## Crystals that contain aluminium: calculated mean nearest-neighbour distance and density

Below are 14 crystals that contain aluminium with their mean nearest-neighbour distance and density, as calculated using SIESTA with vdW-DF-cx. Mean atomic masses were derived from the formulas, not obtained from the calculations.

```
crystal    structure  mean nearest-neighbour distance (Å)  mean atomic mass (u)  density (g/cm³)
Ca2TaAlO6     P4/mmm                                2.042                 38.41              5.5
TaNbAl6         Cmmm                                2.719                 54.47              5.7
LaAlO3        I4/mcm                                2.035                 42.78              6.5
AlGaO3        I4/mcm                                1.897                 28.94              5.0
AlInO3          R-3c                                1.954                 37.96              6.2
AlCuO2         I-42d                                1.863                 30.63              4.6
ScAlN2        P4/mmm                                2.157                 24.99              4.1
Al6Cu2Ru      I4/mmm                                2.515                 43.34              4.3
Al2TeS        P4/mmm                                2.781                 53.41              4.1
Sc5Al2P7        C2/m                                2.569                 35.40              3.3
NaAlBrN          R3m                                2.136                 35.97              2.5
LiAlO2          R-3m                                1.980                 16.48              3.3
Al6CuRu2        C2/m                                2.594                 47.51              5.6
AlTe       rock salt                                2.936                 77.29              5.1
```

Mean nearest-neighbour distance and mean atomic mass tend to rise together here, with some exceptions. One exception: ScAlN2 has the larger mean nearest-neighbour distance (2.157 Å against 1.954 Å for AlInO3), yet its mean atomic mass (24.99 u) is lower than that of AlInO3 (37.96 u).